Films that contain copper and their surface energy, mean nearest-neighbour distance and net spin moment per atom

The surface energy, mean nearest-neighbour distance and net spin moment per atom shown here for 17 films that contain copper were not measured but calculated, with PBEsol as implemented in GPAW.

```
crystal           crystal structure    film  surface energy (J/m²)  mean nearest-neighbour distance (Å)  net moment per atom (μB)
Rb2CuBr2Cl2(001)               Cmce   7.1 Å                   0.13                                2.585                      0.14
Na2CuF4(010)                 P2_1/c   9.2 Å                   0.46                                2.005                      0.14
CrCuSe2(11-20)                  R3m   3.7 Å                   0.47                                2.354                      0.75
CrCuS2(11-20)                   R3m   6.9 Å                   0.76                                2.233                      0.75
MnCu2Sn(100)                   Ama2   4.3 Å                   1.14                                2.576                      0.95
Al2CoCu3(11-20)                R-3m   3.9 Å                   1.23                                2.410                      0.21
AlCoCu(110)            half-Heusler   9.7 Å                   1.46                                2.336                      0.13
TiCu2Au(110)                 P4/mmm   6.7 Å                   1.51                                2.599                      0.15
CeCu2Ge2(100)                I4/mmm   6.2 Å                   1.63                                2.532                      0.18
CoCu3(110)                   P4/mmm   5.2 Å                   2.04                                2.448                      0.44
CoCu(10-10)               NiAs type   4.3 Å                   2.06                                2.374                      0.84
CoCu2(11-20)              CdI2 type   5.0 Å                   2.17                                2.378                      0.57
NiCu(11-20)                    R-3m   6.2 Å                   2.36                                2.394                      0.20
Co2NiCu(100)                 I4/mmm   3.4 Å                   2.38                                2.333                      1.07
Ni2Cu(100)                   I4/mmm   4.9 Å                   2.44                                2.375                      0.37
Ni2Cu3(001)                    C2/m  15.9 Å                   2.60                                2.433                      0.08
Co2Cu(10-10)                  P-3m1  10.7 Å                   2.63                                2.392                      1.10
```

No clear relation between the net spin moment per atom and the surface energy was evident in this table.